This table gives the transverse speed of sound, minimum optical phonon frequency and Poisson's ratio of 17 crystals of space group Cm. All values were calculated with PET-OMat-S using UPET 0.3.1.

<table>
<tr><th>crystal</th><th>transverse speed of sound (km/s)</th><th>min. optical phonon at Γ (cm⁻¹)</th><th>Poisson's ratio</th></tr>
<tr><td>Ag2HgSiTeSe3</td><td>1.54</td><td>21.1</td><td>0.35</td></tr>
<tr><td>Al3InBi3As</td><td>1.92</td><td>24.2</td><td>0.28</td></tr>
<tr><td>Ga5BiSb4</td><td>2.18</td><td>27.8</td><td>0.23</td></tr>
<tr><td>SiGe5Sn6</td><td>2.32</td><td>32.7</td><td>0.24</td></tr>
<tr><td>AlIn2BiAs2</td><td>1.96</td><td>36.8</td><td>0.29</td></tr>
<tr><td>Al2GaInSb4</td><td>2.26</td><td>36.8</td><td>0.27</td></tr>
<tr><td>Si2GeSn5</td><td>2.38</td><td>36.8</td><td>0.24</td></tr>
<tr><td>Ga5Sb4As</td><td>2.37</td><td>49.7</td><td>0.23</td></tr>
<tr><td>AlInBAs3</td><td>2.94</td><td>69.8</td><td>0.25</td></tr>
<tr><td>TaNbSb2</td><td>2.48</td><td>71.2</td><td>0.30</td></tr>
<tr><td>Nb4VC2N3</td><td>4.20</td><td>98.5</td><td>0.29</td></tr>
<tr><td>TiTaNb2O8</td><td>3.07</td><td>102.2</td><td>0.35</td></tr>
<tr><td>NiCu2Pt</td><td>2.23</td><td>102.9</td><td>0.34</td></tr>
<tr><td>Ta4Nb2N3</td><td>2.97</td><td>109.6</td><td>0.31</td></tr>
<tr><td>Li4VInO6</td><td>2.68</td><td>113.2</td><td>0.30</td></tr>
<tr><td>YSc2InN4</td><td>4.23</td><td>118.1</td><td>0.25</td></tr>
<tr><td>VMoH</td><td>2.89</td><td>174.9</td><td>0.36</td></tr>
</table>

As a rule, though with some exceptions, I find a higher minimum optical phonon frequency for crystals whose transverse speed of sound is higher. The tendency does not hold for Si2GeSn5 and NiCu2Pt. The transverse speed of sound of Si2GeSn5 is higher (2.38 km/s, against 2.23 km/s for NiCu2Pt). Its minimum optical phonon frequency is lower (36.8 cm⁻¹, against 102.9 cm⁻¹).

I obtain the highest minimum optical phonon frequency for VMoH, with 174.9 cm⁻¹, and the lowest for Ag2HgSiTeSe3, with 21.1 cm⁻¹. Al2GaInSb4 and NiCu2Pt have nearly the same transverse speed of sound (2.26 km/s and 2.23 km/s), but clearly different minimum optical phonon frequencies (36.8 cm⁻¹ and 102.9 cm⁻¹).